## Calculated volume per atom, density and band gap for crystals of space group P-42_1m

The table lists the volume per atom, density and band gap of 6 crystals of space group P-42_1m, calculated with PBEsol in VASP.

```json
[
  {"crystal": "NaPb5", "volume per atom (Å³)": 32.41, "density (g/cm³)": 9.0, "band gap (eV)": 0.00},
  {"crystal": "Ag4SnSe2S2", "volume per atom (Å³)": 22.39, "density (g/cm³)": 6.4, "band gap (eV)": 0.00},
  {"crystal": "Sb3Se2", "volume per atom (Å³)": 28.70, "density (g/cm³)": 6.1, "band gap (eV)": 0.00},
  {"crystal": "NaSn5", "volume per atom (Å³)": 28.97, "density (g/cm³)": 5.9, "band gap (eV)": 0.00},
  {"crystal": "NaGe5", "volume per atom (Å³)": 20.40, "density (g/cm³)": 5.2, "band gap (eV)": 0.00},
  {"crystal": "NaSi5", "volume per atom (Å³)": 17.85, "density (g/cm³)": 2.5, "band gap (eV)": 0.00}
]
```

In most cases, a crystal with a larger volume per atom also has a higher density. One exception is NaSn5 compared with Ag4SnSe2S2: a larger volume per atom (28.97 Å³ against 22.39 Å³), but a lower density (5.9 g/cm³ against 6.4 g/cm³). The density follows from the mean atomic mass over the volume per atom, in u per Å³, times 1.6605 for g/cm³. NaPb5 has the highest density in the table, 9.0 g/cm³, and NaSi5 the lowest density, 2.5 g/cm³.